For 6 crystals that contain bismuth, the degree of spin polarisation near the Fermi level and net spin moment per atom listed in the table are results of calculations carried out with SIESTA at the LDA level. Before these calculations, all structures were relaxed using PBE+D3(BJ).

| crystal | structure | degree of spin polarisation (%) | net moment per atom (μB) |
|---|---|---|---|
| VBiSe4 | P-6m2 | 25 | 0.14 |
| VBiTe4 | P2/m | 39 | 0.13 |
| VBiTe4 | P-6m2 | 26 | 0.13 |
| VBiS4 | P-6m2 | 28 | 0.11 |
| TiCuBi2O6 | P4mm | 83 | 0.10 |
| VBiSe4 | P2/m | 41 | 0.05 |

At one end of the range of degrees of spin polarisation near the Fermi level stands TiCuBi2O6 with 83 %, at the other VBiSe4 (P-6m2) with 25 %. The data suggest that the net spin moment per atom is generally smaller in crystals whose degree of spin polarisation near the Fermi level is higher. One departure from the trend concerns VBiTe4 (P2/m) and VBiS4. Although the degree of spin polarisation near the Fermi level of VBiTe4 (P2/m) is higher, at 39 % compared with 28 %, its net spin moment per atom is larger, 0.13 μB against 0.11 μB. In the sequence VBiS4 28 %, VBiSe4 (P-6m2) 25 %, VBiTe4 (P-6m2) 26 %, which differs only in one element taken from successive rows of a group, the degree of spin polarisation near the Fermi level goes up at some steps and down at others.